The density, volume per atom and minimum direct gap in this table belong to 11 crystals that contain selenium and result from calculations with WC in GPAW 26.7.0. You do not need a calculation for the mean atomic mass, since the formula already gives it.

```json
[
  {"crystal": "Sc2SeO2", "structure": "I4/mmm", "density (g/cm³)": 4.625, "volume per atom (Å³)": 14.423, "minimum direct gap (eV)": 2.02, "mean atomic mass (u)": 40.2},
  {"crystal": "CdSe", "structure": "wurtzite", "density (g/cm³)": 5.664, "volume per atom (Å³)": 28.055, "minimum direct gap (eV)": 0.51, "mean atomic mass (u)": 95.7},
  {"crystal": "LiAlSe2", "structure": "I-42d", "density (g/cm³)": 3.446, "volume per atom (Å³)": 23.116, "minimum direct gap (eV)": 2.90, "mean atomic mass (u)": 48.0},
  {"crystal": "ZnBeSe2", "structure": "R3m", "density (g/cm³)": 4.911, "volume per atom (Å³)": 19.639, "minimum direct gap (eV)": 2.20, "mean atomic mass (u)": 58.1},
  {"crystal": "CdCuAgSiSe4", "structure": "I-4", "density (g/cm³)": 5.557, "volume per atom (Å³)": 23.450, "minimum direct gap (eV)": 0.21, "mean atomic mass (u)": 78.5},
  {"crystal": "Bi2SeO2", "structure": "I4/mmm", "density (g/cm³)": 9.637, "volume per atom (Å³)": 18.227, "minimum direct gap (eV)": 1.44, "mean atomic mass (u)": 105.8},
  {"crystal": "KNaSe", "structure": "Pnma", "density (g/cm³)": 2.830, "volume per atom (Å³)": 27.587, "minimum direct gap (eV)": 2.08, "mean atomic mass (u)": 47.0},
  {"crystal": "Sr4SeS3", "structure": "Pm-3m", "density (g/cm³)": 3.965, "volume per atom (Å³)": 27.518, "minimum direct gap (eV)": 2.26, "mean atomic mass (u)": 65.7},
  {"crystal": "Mg6SeS5", "structure": "P3m1", "density (g/cm³)": 2.305, "volume per atom (Å³)": 23.121, "minimum direct gap (eV)": 2.63, "mean atomic mass (u)": 32.1},
  {"crystal": "NaSeCN", "structure": "R3m", "density (g/cm³)": 2.443, "volume per atom (Å³)": 21.743, "minimum direct gap (eV)": 3.44, "mean atomic mass (u)": 32.0},
  {"crystal": "BaTiSe3", "structure": "P3m1", "density (g/cm³)": 5.334, "volume per atom (Å³)": 26.283, "minimum direct gap (eV)": 0.61, "mean atomic mass (u)": 84.4}
]
```

The minimum direct gap ranges from 0.21 eV for CdCuAgSiSe4 up to 3.44 eV for NaSeCN. As the minimum direct gap rises, the density tends to fall. Compare Bi2SeO2 and CdCuAgSiSe4: the minimum direct gap is 1.44 eV for Bi2SeO2 and 0.21 eV for CdCuAgSiSe4, while the density is 9.637 g/cm³ and 5.557 g/cm³. So Bi2SeO2 has the larger minimum direct gap but a higher density. You find a further exception in Sr4SeS3 and KNaSe. Although Sr4SeS3 has the larger minimum direct gap, 2.26 eV compared with 2.08 eV for KNaSe, its density of 3.965 g/cm³ is higher than the 2.830 g/cm³ of KNaSe.